This table holds calculated values of the substitution energy, distance to the site's neighbours and change in volume per atom for 8 point defects in crystals that contain hydrogen. All calculations used PBE and were run in Quantum ESPRESSO.

```
crystal,crystal structure,defect,substitution energy (eV),mean distance to neighbours (Å),change in volume (%)
Ca2HN,P-3m1,"O-doped, cell of 36 atoms",-3.2,2.425,-1.1
BaGa2H2,P-3m1,"C-doped, cell of 30 atoms",4.4,1.900,4.3
LiHF2,R-3m,"S-doped, cell of 32 atoms",6.4,1.449,7.9
LaHO,P4/nmm,"As-doped, cell of 24 atoms",6.8,2.799,8.0
AsH4F,P6_3mc,"O-doped, cell of 36 atoms",1.5,0.985,1.5
Zr4H7O,P-43m,"Hf-doped, cell of 24 atoms",0.3,2.081,-0.6
HfTiH4,R-3m,"Fe-doped, cell of 24 atoms",2.3,1.834,-3.0
Li4ZnH3N3,Imm2,"In-doped, cell of 44 atoms",1.8,2.240,6.1
```

The highest substitution energy belongs to As-doped LaHO, at 6.8 eV. The lowest belongs to O-doped Ca2HN, at -3.2 eV. The substitution energy and the change in volume per atom broadly follow each other in this table: where one is higher, the other is mostly larger. An example that does not fit is Fe-doped HfTiH4, whose substitution energy (2.3 eV) is higher than that of O-doped AsH4F (1.5 eV), although its change in volume per atom (-3.0 %) is smaller than that of O-doped AsH4F (1.5 %).

Keep in mind that these are neutral defects, and that their energies assume atoms are exchanged with the pure elements.